### Table of densities: crystals that contain aluminium

The table gives densities for 11 crystals that contain aluminium, calculated with PBE in the unnamed code. Mean atomic masses come from the formulas, not from the calculations.

\begin{tabular}{lrrr}
\hline
crystal & structure & mean atomic mass (u) & density (g/cm³) \\
\hline
Li6AlB3 & Pm-3 & 10.11 & 1.0 \\
Al2O3 & Pbcn & 20.39 & 4.0 \\
Al3BP4 & P3m1 & 26.96 & 2.4 \\
Al3B2As & P-62m & 29.58 & 2.9 \\
ScAl5 & P-3m1 & 29.98 & 2.8 \\
Al2InN3 & Cmc2\_1 & 35.13 & 4.8 \\
V2AlC & P6/mmm & 35.22 & 4.5 \\
Y2AlN3 & Cmc2\_1 & 41.14 & 4.6 \\
LaAlO3 & R-3c & 42.78 & 6.4 \\
Al3Ga2As5 & Imm2 & 59.50 & 4.2 \\
AlIn2As3 & P3m1 & 80.23 & 4.9 \\
\hline
\end{tabular}

Where the density is higher, the mean atomic mass is mostly higher too. The tendency fails for Al2InN3 and Al3Ga2As5: density 4.8 g/cm³ against 4.2 g/cm³, mean atomic mass 35.13 u against 59.50 u. The crystal with the higher density, Al2InN3, has the lower mean atomic mass. Al3Ga2As5 is less dense than Al2InN3 despite heavier atoms. Its atoms take up more room, at 24 Å³ against 12 Å³ per atom, and that accounts for the difference. Averaged over the 3 crystals that contain boron, the density is 2.1 g/cm³, against 4.5 g/cm³ for the rest. Of all entries, LaAlO3 has the highest density (6.4 g/cm³) and Li6AlB3 the lowest (1.0 g/cm³).